### Minimum optical phonon frequency, volume per atom and maximum zone-centre phonon frequency without LO shift of selected crystals that contain scandium

For 15 crystals that contain scandium we give the minimum optical phonon frequency, volume per atom and maximum zone-centre phonon frequency without LO shift. All values were computed with PET-OMat-S using UPET.

| crystal | min. optical phonon at Γ (cm⁻¹) | volume per atom (Å³) | max. phonon at Γ, no LO shift (cm⁻¹) |
|---|---|---|---|
| YSc4AlN6 (P4mm) | −206.35 | 11.77 | 752.7 |
| Sc4InBAs6 (P3m1) | −95.07 | 24.87 | 533.6 |
| YSc7N8 (P4/mmm) | 96.11 | 11.98 | 616.3 |
| LaScCrGa6 (F-43m) | 77.94 | 19.01 | 261.6 |
| ScTaFeCo (P4mm) | 115.39 | 14.89 | 262.2 |
| ScAlIn4N6 (P3m1) | 48.82 | 14.91 | 714.9 |
| Mg2ScTaS6 (Fm-3m) | −206.95 | 22.92 | 480.8 |
| ScGaBN3 (P-3m1) | −344.32 | 10.98 | 934.5 |
| ScB4P5 (R3m) | −72.36 | 13.52 | 770.8 |
| ScInN2 (P-6m2) | 134.15 | 14.41 | 528.8 |
| Mg2ScSe3F (P-6m2) | 80.90 | 18.81 | 337.3 |
| ScTi2BiO6 (R3) | 70.57 | 11.96 | 518.9 |
| Sc3Al3In2N8 (Cm) | −182.86 | 10.85 | 680.5 |
| LiScTe2 (R-3m) | 87.75 | 26.18 | 258.4 |
| ScNiSb (half-Heusler) | 195.76 | 18.94 | 239.8 |

The highest minimum optical phonon frequency belongs to ScNiSb (195.76 cm⁻¹) and the lowest to ScGaBN3 (−344.32 cm⁻¹). Crystals with a higher maximum zone-centre phonon frequency without LO shift mostly have a lower minimum optical phonon frequency. The tendency does not hold for ScAlIn4N6 and Mg2ScTaS6. Although ScAlIn4N6 has the higher maximum zone-centre phonon frequency without LO shift of the two (714.9 cm⁻¹, 480.8 cm⁻¹), its minimum optical phonon frequency of 48.82 cm⁻¹ is higher than the −206.95 cm⁻¹ of Mg2ScTaS6. Sc4InBAs6 (533.6 cm⁻¹) and ScInN2 (528.8 cm⁻¹) are close in maximum zone-centre phonon frequency without LO shift. Their minimum optical phonon frequencies, −95.07 cm⁻¹ and 134.15 cm⁻¹, are not. Crystals that contain boron (3 of them) have an average minimum optical phonon frequency of −170.58 cm⁻¹, and the others one of 25.94 cm⁻¹. Where a phonon frequency is listed as negative, the frequency is in fact imaginary. It follows that the structure cannot be stable in this form.